# A computational survey of density and lattice parameter a in crystals of space group P31m

We report the density and lattice parameter a of 12 crystals of space group P31m, calculated at the Stillinger-Weber level with LAMMPS.

```json
[
  {"crystal": "Zn5CdS6", "density (g/cm³)": 4.251, "a (Å)": 6.716},
  {"crystal": "ZnCd5S6", "density (g/cm³)": 4.738, "a (Å)": 7.061},
  {"crystal": "Zn6Cd6Te2SeS9", "density (g/cm³)": 4.892, "a (Å)": 7.078},
  {"crystal": "Cd6SeS5", "density (g/cm³)": 5.000, "a (Å)": 7.190},
  {"crystal": "Cd6TeS5", "density (g/cm³)": 5.085, "a (Å)": 7.276},
  {"crystal": "Zn2Cd2TeSe2S", "density (g/cm³)": 5.420, "a (Å)": 7.234},
  {"crystal": "Zn3Hg3Te2Se3S", "density (g/cm³)": 6.862, "a (Å)": 7.307},
  {"crystal": "Zn3Hg3TeSe5", "density (g/cm³)": 6.952, "a (Å)": 7.275},
  {"crystal": "CdHg5S6", "density (g/cm³)": 7.215, "a (Å)": 7.170},
  {"crystal": "CdHg5Te6", "density (g/cm³)": 7.713, "a (Å)": 7.916},
  {"crystal": "Hg6TeS5", "density (g/cm³)": 7.830, "a (Å)": 7.291},
  {"crystal": "CdHg5Se6", "density (g/cm³)": 7.834, "a (Å)": 7.444}
]
```

On the whole, the data show a positive tendency, with a larger lattice parameter a mostly found alongside a higher density. One exception is CdHg5S6 relative to Cd6TeS5. The density is 7.215 g/cm³ for CdHg5S6 and 5.085 g/cm³ for Cd6TeS5, but the lattice parameter a of CdHg5S6, 7.170 Å, is smaller than the 7.276 Å of Cd6TeS5. The series CdHg5S6 7.215 g/cm³, CdHg5Se6 7.834 g/cm³, CdHg5Te6 7.713 g/cm³ differs only in one element, taken from successive rows of the same group, yet shows no monotonic trend in the density.